Maximum atomic spin moments of crystals of four elements

We calculated the maximum atomic spin moments of 10 crystals of four elements. The method was r2SCAN. The calculations ran in VASP. These calculations start from structures relaxed with PBE+U. The mean atomic mass comes from the formula alone. No calculation was needed for it.

| crystal | structure | mean atomic mass (u) | max. spin moment of an atom (μB) |
|---|---|---|---|
| Ta2MnFeO8 | Cm | 50.06 | 4.1 |
| SrFeCuF6 | P-31c | 35.67 | 4.0 |
| Li2Co3WO8 | Cc | 35.89 | 2.9 |
| Rb2V4MnO13 | I4mm | 31.88 | 2.5 |
| CaCrGeO5 | C2/c | 30.59 | 2.2 |
| ZnNiSiO4 | Pnma | 30.88 | 1.7 |
| CaNi2As2O8 | R-3 | 33.48 | 1.7 |
| Ca7NiPt2O12 | R32 | 41.88 | 1.6 |
| Na3CoNiO4 | Cmcm | 27.84 | 1.6 |
| SrYNi2O5 | P4/mmm | 41.55 | 1.3 |

The largest maximum atomic spin moment in the table belongs to Ta2MnFeO8, at 4.1 μB. The smallest belongs to SrYNi2O5, at 1.3 μB. In this table the mean atomic mass and the maximum atomic spin moment show no clear relation. The mean maximum atomic spin moment is 1.6 μB for the 5 crystals that contain nickel. It is 3.1 μB for the others.